Calculations with rev-vdW-DF2 in CP2K 2026.2 give the transverse speed of sound and elastic constant C11 listed below for 12 crystals that contain cadmium.

```
crystal           structure  transverse speed of sound (km/s)  C11 (GPa)
YCd3                  Fm-3m                             1.701      74.37
CdHgS2                 P3m1                             1.528      74.29
CsCdBr3    cubic perovskite                             1.738      52.95
Cd5Te4Se             I4/mmm                             1.804      79.75
CdTe            zinc blende                             1.478      46.60
ScCd              CsCl type                             2.332      88.06
Cd2TeSe              P4/mmm                             1.893      86.00
CdO               rock salt                             2.440     199.20
ZnCd3Se3S               R3m                             1.768      78.19
Cd2SeS                P-4m2                             1.694      75.86
Cd2TeS               P4/mmm                             2.080      93.24
RbCdBr3    cubic perovskite                             1.732      53.53
```

On the whole, a higher elastic constant C11 goes together with a higher transverse speed of sound in this table. The tendency does not hold for every pair. For Cd2SeS, the elastic constant C11 is higher than for CsCdBr3 (75.86 GPa and 52.95 GPa), but the transverse speed of sound is lower (1.694 km/s and 1.738 km/s). The elastic constant C11 is highest for CdO, at 199.20 GPa, and lowest for CdTe, at 46.60 GPa.